For 8 films that contain rubidium, the band gap, mean nearest-neighbour distance, ionisation energy and electron affinity below were calculated with PBEsol in VASP.

```
crystal	crystal structure	film	band gap (eV)	mean nearest-neighbour distance (Å)	ionisation energy (eV)	electron affinity (eV)
RbInBr4(010)	P2_1/c	7.2 Å	2.618	2.667	6.48	3.9
RbHfAgTe3(010)	P2_1/m	4.2 Å	1.420	2.858	5.23	3.8
RbGdS2(11-20)	R-3m	4.1 Å	2.123	2.769	4.97	2.8
RbAuS(100)	–	10 Å, Au at the surface	1.833	2.633	4.14	2.3
RbHgSe(001)	–	7 Å, Rb at the surface	0.943	2.941	2.90	2.0
RbBa2PCl2(11-20)	P-6m2	4.5 Å	1.171	3.037	3.06	1.9
RbCl(001)	rock salt	19.6 Å	4.794	3.256	6.05	1.3
RbO(100)	Immm	12.5 Å	1.018	2.119	1.96	0.9
```

Where the band gap is larger, the ionisation energy tends to be higher as well. RbGdS2(11-20) and RbHfAgTe3(010) go against it. Although the band gap of RbGdS2(11-20) (2.123 eV) is larger than that of RbHfAgTe3(010) (1.420 eV), its ionisation energy (4.97 eV) is lower than the 5.23 eV of RbHfAgTe3(010).